Below are 13 crystals that contain gallium with their band gaps, as calculated in Quantum ESPRESSO with PBEsol. Before these calculations, all structures were relaxed with PBE. The mean atomic mass in the table comes straight from the formula, not from the calculations.

| crystal | structure | mean atomic mass (u) | band gap (eV) |
|---|---|---|---|
| Ga2InSb3 | Imm2 | 103 | 0.00 |
| GaInSbAs | P3m1 | 95 | 0.00 |
| Ga4InAs5 | R3m | 77 | 0.00 |
| GaInAsN | P3m1 | 68 | 0.00 |
| Ga3AlAs4 | P-43m | 67 | 0.46 |
| Ga3Sb2P5 | R3m | 61 | 0.17 |
| Cr3Ga | Pm-3n | 56 | 0.00 |
| GaAl3As4 | P-43m | 56 | 0.95 |
| AlGaAsN | P222_1 | 46 | 0.00 |
| AlGa4P5 | Cm | 46 | 1.54 |
| AlGaInN3 | Cm | 42 | 1.09 |
| ScGaO3 | R32 | 33 | 3.60 |
| Sc2AlGaO6 | R3 | 28 | 4.44 |

On the whole, the mean atomic mass and the band gap move in opposite directions: a higher mean atomic mass tends to come with a smaller band gap. Ga3AlAs4 and AlGaAsN go the other way. Although the mean atomic mass of Ga3AlAs4 (67 u) is higher than that of AlGaAsN (46 u), the band gap of Ga3AlAs4 (0.46 eV) is larger than that of AlGaAsN (0.00 eV). Looking at the 6 crystals that contain arsenic, their band gap averages 0.23 eV. The other crystals average 1.55 eV.